For 11 indium-doped crystals, maximum gap near the Fermi level and distance to the site's neighbours as calculated with PBE using Quantum ESPRESSO.

\begin{tabular}{lrrrr}
\hline
crystal & crystal structure & defect & max. gap near the Fermi level (eV) & mean distance to neighbours (Å) \\
\hline
MgSiN2 & R-3m & In-doped, cell of 28 atoms & 3.135 & 2.295 \\
GeSnTeS & R3m & In-doped, cell of 28 atoms & 0.348 & 2.831 \\
Zr3HfO8 & P-4m2 & In-doped, cell of 48 atoms & 4.088 & 2.136 \\
MgZnO2 & P-4m2 & In-doped, cell of 32 atoms & 1.496 & 2.116 \\
Ga2O3 & R-3c & In-doped, cell of 40 atoms & 2.244 & 2.161 \\
ZrO2 & P4\_2/nmc & In-doped, cell of 24 atoms & 4.033 & 2.128 \\
ZrHfSi2O8 & I-4m2 & In-doped, cell of 48 atoms & 4.403 & 1.985 \\
CdF2 & fluorite & In-doped, cell of 24 atoms & 2.616 & 2.270 \\
Cd2SeS & P3m1 & In-doped, −2.4\% biaxial strain in the (0001) plane, cell of 36 atoms & 0.518 & 2.624 \\
Sc2GaN3 & P-3m1 & In-doped, cell of 24 atoms & 1.173 & 2.295 \\
Al2CdTe4 & I-4 & In-doped, cell of 35 atoms & 1.211 & 2.983 \\
\hline
\end{tabular}

Of all entries, In-doped ZrHfSi2O8 has the largest maximum gap near the Fermi level and In-doped GeSnTeS the smallest maximum gap near the Fermi level, with 4.403 eV and 0.348 eV. Maximum gap near the Fermi level tends to fall as distance to the site's neighbours rises in this table. In-doped MgSiN2 and In-doped MgZnO2 go against this. In-doped MgSiN2 has the larger distance to the site's neighbours (2.295 Å against 2.116 Å) but a larger maximum gap near the Fermi level (3.135 eV against 1.496 eV). A further exception: although the distance to the site's neighbours of In-doped Al2CdTe4 (2.983 Å) is larger than that of In-doped Cd2SeS (2.624 Å), the maximum gap near the Fermi level of In-doped Al2CdTe4 (1.211 eV) is larger than that of In-doped Cd2SeS (0.518 eV). In-doped Zr3HfO8 and In-doped Ga2O3 have nearly the same distance to the site's neighbours (2.136 Å, 2.161 Å) but clearly different maximum gap near the Fermi level (4.088 eV, 2.244 eV). Crystals that contain zirconium (3 of them) average 4.175 eV in maximum gap near the Fermi level, against 1.593 eV for the others.